Calculated effective hole mass, lattice parameter a and minimum optical phonon frequency of crystals of space group P2/m that contain nitrogen

The table lists effective hole mass, lattice parameter a and minimum optical phonon frequency for 7 crystals of space group P2/m that contain nitrogen, calculated with PBEsol in VASP 6.6.1.

```
crystal	hole mass (mₑ)	a (Å)	min. optical phonon at Γ (cm⁻¹)
Sc5InN6	0.4	5.5169	126
ScAlIn2N4	0.4	5.4685	124
YSc2InN4	0.4	5.6230	113
GaInB2N4	0.7	5.1935	113
Y2ScInN4	0.4	5.7440	103
Y5InN6	0.4	5.9175	90
ScGaInBN4	0.7	5.3753	-92
```

Crystals with a larger effective hole mass tend to have a smaller lattice parameter a. Mean lattice parameter a: 5.7615 Å for the 3 crystals that contain yttrium, 5.3886 Å for the remaining ones. Y5InN6 has the largest lattice parameter a, at 5.9175 Å. GaInB2N4 has the smallest, at 5.1935 Å. Table note: a negative phonon frequency is an imaginary frequency. Its presence means the structure is not stable in this form.